The table below lists volume per atom, minimum direct gap and density for 9 crystals that contain silver. These are calculated values, obtained with PBE+D3(BJ) using CP2K 2026.2. The average atomic mass is just a consequence of the composition, so it is not an output of the calculations.

| crystal | mean atomic mass (u) | volume per atom (Å³) | minimum direct gap (eV) | density (g/cm³) |
|---|---|---|---|---|
| Ba2AgSb (Heusler) | 126.1 | 34.9 | 0.5 | 6.0 |
| AgAuF4 (I4/mcm) | 63.5 | 15.3 | 1.0 | 6.9 |
| K5AgSe3 (P-62m) | 60.0 | 35.0 | 1.2 | 2.8 |
| RbAgBr2 (P-3m1) | 88.3 | 31.1 | 2.2 | 4.7 |
| AgCl (wurtzite) | 71.7 | 26.6 | 1.2 | 4.5 |
| LiAgF2 (Pmn2_1) | 38.2 | 13.1 | 1.7 | 4.8 |
| AgI (P4/nmm) | 117.4 | 30.3 | 1.3 | 6.4 |
| AgI (rock salt) | 117.4 | 27.5 | 2.5 | 7.1 |
| Ag3SI (R3) | 96.5 | 22.8 | 0.9 | 7.0 |

Looking at the minimum direct gap, the range runs from 0.5 eV for Ba2AgSb up to 2.5 eV for AgI (rock salt). In this table there is no clear relation between the mean atomic mass and the minimum direct gap.